### Calculated mean nearest-neighbour distance and density for crystals of space group P-1

For 13 crystals of space group P-1, the mean nearest-neighbour distance and density were calculated with SevenNet-l3i5+D3(BJ) using SevenNet. The values are given below. The mean atomic mass in the table is not a result of the calculations but follows directly from the formula. These results say nothing about whether all the crystals can be produced. Some of them are purely hypothetical.

| crystal | mean nearest-neighbour distance (Å) | density (g/cm³) | mean atomic mass (u) |
|---|---|---|---|
| SiH22C16Br6N2F2 | 1.31 | 2.3 | 16.08 |
| Mg2B2O5 | 1.51 | 2.9 | 16.69 |
| CuH2SO5 | 1.38 | 3.3 | 19.74 |
| NbS2Br2 | 2.39 | 4.4 | 63.37 |
| CrBr2 | 2.52 | 4.5 | 70.60 |
| In2PO5 | 1.78 | 5.5 | 42.58 |
| Ca4HfSn3O12 | 2.13 | 5.8 | 44.35 |
| ZrHfTi2O8 | 1.98 | 5.9 | 41.12 |
| Zr2HfTiO8 | 2.02 | 6.0 | 44.73 |
| SiGeSn2O8 | 1.86 | 6.2 | 38.84 |
| MoTe4Br | 2.78 | 6.5 | 114.38 |
| Ca4Hf3SnO12 | 2.13 | 6.6 | 50.32 |
| Re3Se4Cl | 2.49 | 8.8 | 113.75 |

Of all entries, MoTe4Br has the largest mean nearest-neighbour distance, at 2.78 Å, while SiH22C16Br6N2F2 has the smallest mean nearest-neighbour distance, at 1.31 Å. Where a crystal has a larger mean nearest-neighbour distance than another, its mean atomic mass is in most cases higher as well. Exceptions exist, such as Mg2B2O5 compared with CuH2SO5. The mean nearest-neighbour distance of Mg2B2O5 (1.51 Å) is larger than that of CuH2SO5 (1.38 Å), but its mean atomic mass (16.69 u) is lower than 19.74 u.